Calculations with rev-vdW-DF2 in VASP gave the gap between filled and empty levels, maximum shift of a host atom and outward shift of the neighbours of 12 point defects in crystals that contain selenium, which the table reports.

| crystal | crystal structure | defect | gap between filled and empty levels (eV) | max. shift of a host atom (Å) | mean outward shift of neighbours (Å) |
|---|---|---|---|---|---|
| W4Te3Se5 | Pm | W-on-Te antisite (site 2 of 3), cell of 24 atoms | 0.000 | 0.266 | -0.22 |
| Mo2Te2SeS | P3m1 | Te vacancy (site 4 of 4), cell of 35 atoms | 0.000 | 0.080 | -0.07 |
| WSe2 | P6_3/mmc | Se vacancy, −4.5% biaxial strain in the (0001) plane, cell of 23 atoms | 0.618 | 0.095 | -0.07 |
| Ga2TeSe | P6_3mc | Se-on-Te antisite, cell of 32 atoms | 0.304 | 0.056 | -0.06 |
| Sb4Te5Se | C2/m | Se-on-Te antisite (site 1 of 3), cell of 30 atoms | 0.058 | 0.064 | -0.05 |
| W2SeS3 | P3m1 | S-on-Se antisite, cell of 24 atoms | 0.933 | 0.020 | -0.02 |
| Sn4SeS7 | Cm | Se-on-Sn antisite (site 4 of 4), cell of 24 atoms | 0.744 | 0.035 | -0.02 |
| WMoTe2Se2 | P3m1 | Mo-on-W antisite, +2.25% biaxial strain in the (0001) plane, cell of 24 atoms | 0.648 | 0.008 | 0.00 |
| Bi2Sb2Te5Se | Pm | Bi-on-Sb antisite (next to 1 Se and 5 Te), cell of 30 atoms | 0.241 | 0.086 | 0.05 |
| Bi3TeSe2 | P3m1 | Se-on-Bi antisite (site 6 of 6), cell of 36 atoms | 0.000 | 0.117 | 0.05 |
| Hf2Sn2Se5S3 | P3m1 | Sn-on-Hf antisite (site 1 of 2), cell of 36 atoms | 0.000 | 0.129 | 0.06 |
| WMoTe3Se | Cm | Se-on-W antisite (next to 3 Se and 3 Te), cell of 24 atoms | 0.000 | 0.586 | 0.21 |

Ordering the crystals by maximum shift of a host atom shows that the gap between filled and empty levels is generally smaller where the maximum shift of a host atom is larger. Compared with the Se-on-Te antisite in Sb4Te5Se, the Se vacancy in WSe2 has a larger maximum shift of a host atom (0.095 Å against 0.064 Å) but a gap between filled and empty levels that is larger (0.618 eV against 0.058 eV). This pair runs against the tendency. The 8 crystals that contain tellurium have a mean gap between filled and empty levels of 0.156 eV, the others a mean of 0.574 eV.